Summary of minimum direct gaps for crystals of space group R-3m

The table lists the minimum direct gaps of 13 crystals of space group R-3m, calculated with HSEsol in VASP. Structural relaxation had been done separately, with PBE. The mean atomic mass needed no calculation beyond the formula.

| crystal | mean atomic mass (u) | minimum direct gap (eV) |
|---|---|---|
| Pb2TeSe | 155 | 1.000 |
| CuRhO2 | 50 | 2.940 |
| AgBiO2 | 87 | 3.033 |
| NaYbTe2 | 113 | 3.144 |
| YAlN2 | 36 | 3.286 |
| ScInN2 | 47 | 3.427 |
| NaYbSe2 | 88 | 3.851 |
| MgGeN2 | 31 | 3.875 |
| ScAlN2 | 25 | 3.875 |
| ScAgO2 | 46 | 4.172 |
| NaYbS2 | 65 | 4.241 |
| CaMgS2 | 32 | 4.485 |
| NaScF4 | 24 | 8.535 |

A larger minimum direct gap tended to go with a lower mean atomic mass. A counterexample was NaYbS2 compared with YAlN2. Its minimum direct gap of 4.241 eV exceeded the 3.286 eV of YAlN2, but its mean atomic mass of 65 u was higher than the 36 u of YAlN2. A close match in minimum direct gap between NaYbSe2 and ScAlN2, 3.851 eV and 3.875 eV, did not carry over to the mean atomic mass, which was 88 u and 25 u.